# Debye temperature, Young's modulus and Poisson's ratio across a set of crystals of space group Imm2 that contain iridium

Here we look at 7 crystals of space group Imm2 that contain iridium. For each one, the Debye temperature, Young's modulus and Poisson's ratio were computed with MACE-MPA-0, using MACE 0.3.16, and the results are collected in the table.

| crystal | elastic Debye temperature (K) | Young's modulus (GPa) | Poisson's ratio |
|---|---|---|---|
| CoNiIrSi6 | 374 | 124.97 | 0.3779 |
| NbRhIr2O8 | 398 | 167.98 | 0.3796 |
| NbIrRu2O8 | 429 | 170.43 | 0.3801 |
| Fe2Ni4Ir3 | 401 | 277.84 | 0.3026 |
| Ti3Al3Co2IrRu3 | 509 | 292.72 | 0.2854 |
| Ti3Al3CoIr2Ru3 | 478 | 298.76 | 0.2922 |
| CoIrRu | 482 | 439.28 | 0.2505 |

The highest Young's modulus belongs to CoIrRu (439.28 GPa), the lowest to CoNiIrSi6 (124.97 GPa). A crystal with a higher Debye temperature will, more often than not, also have a higher Young's modulus. NbIrRu2O8 and Fe2Ni4Ir3 run against this tendency. NbIrRu2O8 has the higher Debye temperature of the two (429 K and 401 K), while its Young's modulus is lower (170.43 GPa and 277.84 GPa). If we take only the crystals that contain ruthenium, there are 4 of them, and their mean Young's modulus is 300.30 GPa. The remaining ones come to 190.26 GPa.